## Results for films with (110) faces: mean nearest-neighbour distance and maximum atomic spin moment

PBE calculations in the unnamed plane-wave code gave the mean nearest-neighbour distance and maximum atomic spin moment listed here for 7 films with (110) faces.

| crystal | crystal structure | film | mean nearest-neighbour distance (Å) | max. spin moment of an atom (μB) |
|---|---|---|---|---|
| La3Ce2C10(110) | – | 14 Å, Ce at the surface | 1.7463 | 0.8 |
| FeCo(110) | CsCl type | 6.0 Å | 2.4268 | 2.9 |
| Cu2P2O7(110) | C2/m | 5.2 Å | 1.6164 | 0.6 |
| Co2Ni(110) | – | 8 Å, Ni at the surface | 2.4153 | 1.7 |
| TiW3Si3Ge2(110) | – | 14 Å, Ti at the surface | 2.5978 | 0.3 |
| K2MgMnF6(110) | C2/m | 12.4 Å | 2.1319 | 4.1 |
| Hf3V3S4O8(110) | – | 7 Å, S at the surface | 2.0043 | 1.5 |

At the top of the range in maximum atomic spin moment stood K2MgMnF6(110) with 4.1 μB, and at the bottom TiW3Si3Ge2(110) with 0.3 μB. Sorting by maximum atomic spin moment gave no clear order in mean nearest-neighbour distance.